I used SIESTA with PBE to calculate the minimum direct gap and formation energy of the 7 crystals that contain silicon in this table. The mean atomic mass needs no calculation beyond the formula itself.

```
crystal,structure,mean atomic mass (u),minimum direct gap (eV),formation energy (eV/atom)
Mg4SiGeO8,P3m1,23.28,3.59,-2.5773
ZrSiGe2O8,P3,32.71,3.54,-2.1060
HfSiGe2O8,P3,39.99,3.52,-2.1198
BeSiN2,I-42d,16.28,3.49,-1.3195
HfSi4GeN8,I-4,33.97,2.37,-0.9765
Si7SnC8,R3m,25.71,1.89,-0.0224
Ge2SiN4,R3m,32.77,1.74,-0.3078
```

- As a rule in this table, a larger minimum direct gap goes together with a lower formation energy.
- One pair that does not fit is ZrSiGe2O8 (minimum direct gap 3.54 eV, formation energy -2.1060 eV/atom) and HfSiGe2O8 (minimum direct gap 3.52 eV, formation energy -2.1198 eV/atom). The minimum direct gap of ZrSiGe2O8 is larger, and still its formation energy is higher.
- Taking only the 3 crystals that contain oxygen, I get a mean formation energy of -2.2677 eV/atom, against -0.6565 eV/atom for all other entries.